This table holds calculated Young's modulus, volume per atom and minimum optical phonon frequency for 14 crystals of space group R-3m. The calculations used PBEsol and were run in VASP.

<table>
<tr><th>crystal</th><th>Young's modulus (GPa)</th><th>volume per atom (Å³)</th><th>min. optical phonon at Γ (cm⁻¹)</th></tr>
<tr><td>Sr3V2O8</td><td>97.53</td><td>13.87</td><td>-77.8</td></tr>
<tr><td>TiMo3</td><td>225.22</td><td>15.28</td><td>183.6</td></tr>
<tr><td>P</td><td>150.93</td><td>15.10</td><td>253.6</td></tr>
<tr><td>Hf3Ge3N8</td><td>298.51</td><td>11.60</td><td>28.8</td></tr>
<tr><td>ScAuTe2</td><td>25.89</td><td>31.43</td><td>43.3</td></tr>
<tr><td>Sr2NCl</td><td>80.25</td><td>22.45</td><td>108.5</td></tr>
<tr><td>KLaO2</td><td>97.16</td><td>18.21</td><td>88.7</td></tr>
<tr><td>K4HgAs2</td><td>20.68</td><td>37.30</td><td>36.6</td></tr>
<tr><td>Al3Cu</td><td>103.09</td><td>14.81</td><td>118.5</td></tr>
<tr><td>Cs2HgS2O6</td><td>24.93</td><td>17.75</td><td>63.5</td></tr>
<tr><td>AuIrS2</td><td>106.34</td><td>18.89</td><td>79.1</td></tr>
<tr><td>RbN3</td><td>10.79</td><td>23.08</td><td>115.8</td></tr>
<tr><td>CdHgO2</td><td>35.78</td><td>16.45</td><td>84.6</td></tr>
<tr><td>Bi4Te2Se</td><td>57.88</td><td>32.30</td><td>26.5</td></tr>
</table>

A higher Young's modulus tends to go with a smaller volume per atom. This is a tendency, not a strict rule. TiMo3 and Sr3V2O8 go against this tendency. TiMo3 has the higher Young's modulus of the two (225.22 GPa against 97.53 GPa). Yet its volume per atom is larger: 15.28 Å³ against 13.87 Å³. Negative values in the table stand for imaginary phonon frequencies. An imaginary frequency means that the structure is not stable in this form.